We used VASP with PBEsol to calculate the volume per atom and density of 13 crystals that contain yttrium. The table shows what came out. Unlike the other columns, the mean atomic mass is taken from the formula and not from the calculations.

\begin{tabular}{lrrr}
\hline
crystal & mean atomic mass (u) & volume per atom (Å³) & density (g/cm³) \\
\hline
YN (rock salt) & 51.46 & 14.30 & 6.0 \\
LaYAl4 (F-43m) & 55.96 & 20.87 & 4.5 \\
Y2CF2 (P-3m1) & 45.56 & 14.39 & 5.3 \\
YN (NiAs type) & 51.46 & 14.17 & 6.0 \\
YNi2B2C (I4/mmm) & 39.99 & 10.56 & 6.3 \\
Y3Mg (Fm-3m) & 72.76 & 28.63 & 4.2 \\
YN2 (P6/mmm) & 38.97 & 10.94 & 5.9 \\
YAlNi (P-62m) & 58.19 & 17.60 & 5.5 \\
SrY2Bi2 (C2/m) & 136.68 & 34.79 & 6.5 \\
YPO4 (I4\_1/amd) & 30.65 & 11.84 & 4.3 \\
YbY (P4/mmm) & 130.98 & 30.57 & 7.1 \\
YPd2P2 (I4/mmm) & 72.74 & 16.04 & 7.5 \\
K2YAgCl6 (Fm-3m) & 48.77 & 28.73 & 2.8 \\
\hline
\end{tabular}

Most of the time, the crystals whose volume per atom is larger are also the ones whose mean atomic mass is higher. This does not hold for K2YAgCl6 and YPd2P2, though: the volume per atom of K2YAgCl6 is larger (28.73 Å³ compared with 16.04 Å³), yet its mean atomic mass is lower than that of YPd2P2 (48.77 u compared with 72.74 u). Y2CF2 compared with YN (NiAs type) does not follow the tendency either. With 14.39 Å³ against 14.17 Å³, Y2CF2 has the larger volume per atom, yet Y2CF2 has a mean atomic mass of 45.56 u, which is lower than the 51.46 u we got for YN (NiAs type). We split the table into the 3 crystals that contain nitrogen and the others. The mean volume per atom is 13.14 Å³ for the first group and 21.40 Å³ for the second.